### Product of resistivity and mean free path and maximum zone-centre phonon frequency without LO shift of crystals that contain nitrogen

I calculated the product of resistivity and mean free path and maximum zone-centre phonon frequency without LO shift of 11 crystals that contain nitrogen with PBEsol in the unnamed plane-wave code, and the table below lists the results.

| crystal | resistivity × mean free path (×10⁻¹⁶ Ω m²) | max. phonon at Γ, no LO shift (cm⁻¹) |
|---|---|---|
| TiW2CN2 (Cm) | 70.8 | 719 |
| NbVN2 (Pmm2) | 50.4 | 632 |
| Al3PN2 (P3m1) | 32.2 | 691 |
| Hf2TaN (Cmmm) | 16.2 | 673 |
| Hf2TiMoN2 (Amm2) | 14.8 | 624 |
| HfW2N (Cmmm) | 9.8 | 618 |
| Ti2VCN2 (P3m1) | 9.1 | 680 |
| Ti3CN2 (Immm) | 8.0 | 662 |
| TaWN (P3m1) | 6.3 | 530 |
| HfTaNbN3 (I4mm) | 6.1 | 611 |
| TiTaNbN3 (I4mm) | 5.1 | 618 |

Crystals with a larger product of resistivity and mean free path mostly have a higher maximum zone-centre phonon frequency without LO shift as well, though not without exceptions. NbVN2 does not fit this: its product of resistivity and mean free path is larger than that of Ti2VCN2 (50.4 ×10⁻¹⁶ Ω m² against 9.1 ×10⁻¹⁶ Ω m²), yet its maximum zone-centre phonon frequency without LO shift is lower (632 cm⁻¹ against 680 cm⁻¹).